# Calculated maximum atomic spin moment and density of states near the Fermi level of crystals of space group F-43m

Calculations with PBE, carried out in PySCF, yielded the maximum atomic spin moment and density of states near the Fermi level of the 7 crystals of space group F-43m shown in the table. Prior to these calculations, the structures were relaxed with PBEsol.

| crystal | max. spin moment of an atom (μB) | DOS within 0.2 eV of the Fermi level (states/eV per atom) |
|---|---|---|
| LaLuFe4 | 2.2 | 0.87 |
| TaVCo4 | 0.4 | 1.63 |
| MnCoRuSi | 3.1 | 0.49 |
| LuYFe4 | 1.9 | 0.98 |
| TbLuFe4 | 8.0 | 0.55 |
| LaGdAu4 | 7.4 | 0.86 |
| ErNi4Au | 2.7 | 2.54 |

The highest density of states near the Fermi level in the table is found for ErNi4Au (2.54 states/eV per atom), the lowest for MnCoRuSi (0.49 states/eV per atom). Crystals with a larger maximum atomic spin moment tend to have a lower density of states near the Fermi level. The tendency is not followed by ErNi4Au and LuYFe4. Although the maximum atomic spin moment of ErNi4Au is larger (2.7 μB against 1.9 μB), its density of states near the Fermi level is higher than that of LuYFe4 (2.54 states/eV per atom against 0.98 states/eV per atom).